I used the unnamed code with PBEsol to calculate the Poisson's ratio, density and bulk modulus for 18 crystals of space group Pmm2. The table gives the values I obtained.

```
crystal      Poisson's ratio  density (g/cm³)  bulk modulus (GPa)
TaWMo2N4               0.272             12.6                 377
Ta2WMoN4               0.283             14.1                 375
NbMoN2                 0.256              8.8                 358
VWC2                   0.254             11.1                 346
PtRhMo2                0.265             14.0                 302
HfTi2VN4               0.281              8.2                 296
AgIrW2                 0.305             18.3                 294
TiTaCN                 0.290             10.0                 275
AgPtW2                 0.333             18.1                 272
W2SiC                  0.333             13.1                 263
Al3SbAsP               0.272              3.6                  69
AlTlAsP                0.289              5.7                  63
GaIn5SbP5              0.295              4.9                  63
In3As2P                0.297              5.3                  59
AlGa3Sb3P              0.259              5.0                  58
Al5InSb6               0.275              4.5                  52
Ga2In2Sb3As            0.280              5.6                  50
Ga2In2Bi3As            0.317              6.9                  43
```

I found the highest bulk modulus for TaWMo2N4, at 377 GPa, while the lowest belongs to Ga2In2Bi3As, at 43 GPa. Crystals with a higher bulk modulus mostly have a higher density as well, though this is a tendency and not a strict rule. For Al3SbAsP and Ga2In2Bi3As, the relation is reversed. The bulk modulus of Al3SbAsP is higher (69 GPa against 43 GPa), but its density is lower (3.6 g/cm³ against 6.9 g/cm³). The bulk modulus is almost equal for HfTi2VN4 (296 GPa) and AgIrW2 (294 GPa). Their density, however, differs clearly: 8.2 g/cm³ for HfTi2VN4 and 18.3 g/cm³ for AgIrW2.